## Longitudinal speed of sound, elastic constant C11, formation energy and elastic constant C44 of crystals of space group R3m

This section reports calculated longitudinal speed of sound, elastic constant C11, formation energy and elastic constant C44 for 10 crystals of space group R3m. All values come from PBEsol calculations carried out in VASP.

```
crystal       longitudinal speed of sound (km/s)  C11 (GPa)  formation energy (eV/atom)  C44 (GPa)
BiSb                                       2.919         92                     -0.0137       24.8
GaInSb2                                    3.713         80                     -0.0777       21.6
Ga2In3Sb2As3                               3.953         90                     -0.1352       23.1
Hg2SeS                                     3.098         80                     -0.1804       12.6
AlGa4Sb2As3                                4.537        108                     -0.2035       31.1
AlGa2In2As5                                4.544        110                     -0.2628       29.3
Cd4HgSe4S                                  3.504         78                     -0.4912       13.2
Li3TaSe3S                                  2.324         17                     -1.0179       10.2
GaAlN2                                     8.526        383                     -1.0553       95.1
VGa3O7                                     6.689        194                     -2.0752       57.3
```

In terms of elastic constant C44, GaAlN2 (95.1 GPa) and Li3TaSe3S (10.2 GPa) mark the two ends of the range. Taken as a whole, the table suggests that a higher elastic constant C11 usually accompanies a higher elastic constant C44.

An exception is AlGa4Sb2As3 compared with AlGa2In2As5: although the elastic constant C44 of AlGa4Sb2As3 is higher (31.1 GPa against 29.3 GPa), its elastic constant C11 is lower (108 GPa against 110 GPa). Splitting the table, the 3 entries that contain aluminium average 51.8 GPa in elastic constant C44, compared with 23.3 GPa for the others.